## Crystals of space group R-3m compared by volume per atom, formation energy and density

Take 16 crystals of space group R-3m. Their volume per atom, formation energy and density were worked out with PBEsol in VASP, and that is what the table shows. Keep in mind that the mean atomic mass is fixed by the formula and isn't calculated.

| crystal | volume per atom (Å³) | formation energy (eV/atom) | density (g/cm³) | mean atomic mass (u) |
|---|---|---|---|---|
| Cd2Pb3Te4Se | 29.737 | −0.36 | 8.018 | 143.58 |
| ZnPb6Se7 | 26.811 | −0.50 | 8.235 | 132.96 |
| Mg4AlIn3 | 22.051 | −0.05 | 4.411 | 58.58 |
| MgHgSe2 | 21.895 | −0.60 | 7.259 | 95.71 |
| MgCd3 | 21.091 | −0.03 | 7.116 | 90.38 |
| NaVSe2 | 20.304 | −0.84 | 4.741 | 57.97 |
| AgAu3Se2 | 19.757 | 0.10 | 12.001 | 142.79 |
| Hf2Al3Pd | 16.657 | −0.64 | 9.044 | 90.72 |
| InAgO2 | 14.658 | −1.11 | 7.213 | 63.67 |
| CaPt4O8 | 14.355 | −0.80 | 8.439 | 72.95 |
| AlRh | 13.805 | −0.71 | 7.812 | 64.95 |
| ScTiC2 | 11.057 | −0.57 | 4.387 | 29.21 |
| Hf3TiN4 | 10.853 | −1.96 | 12.228 | 79.92 |
| Mn2NF | 10.132 | −0.77 | 5.854 | 35.72 |
| Ti4WC5 | 9.963 | −0.76 | 7.256 | 43.54 |
| Ta2AlB6 | 8.859 | −0.50 | 9.450 | 50.42 |

Of all the crystals here, the volume per atom is largest for Cd2Pb3Te4Se (29.737 Å³) and smallest for Ta2AlB6 (8.859 Å³). Looking across the table, a higher mean atomic mass tends to come with a larger volume per atom.

Compare Hf2Al3Pd with Mg4AlIn3. The mean atomic mass is higher for Hf2Al3Pd (90.72 u against 58.58 u), but the volume per atom of Hf2Al3Pd is smaller (16.657 Å³ against 22.051 Å³). With mean atomic masses of 143.58 u and 142.79 u, Cd2Pb3Te4Se and AgAu3Se2 are practically level, while their volumes per atom, 29.737 Å³ and 19.757 Å³, differ clearly. Of the crystals here, 5 contain selenium. Their mean volume per atom is 23.701 Å³, against 13.953 Å³ for the others.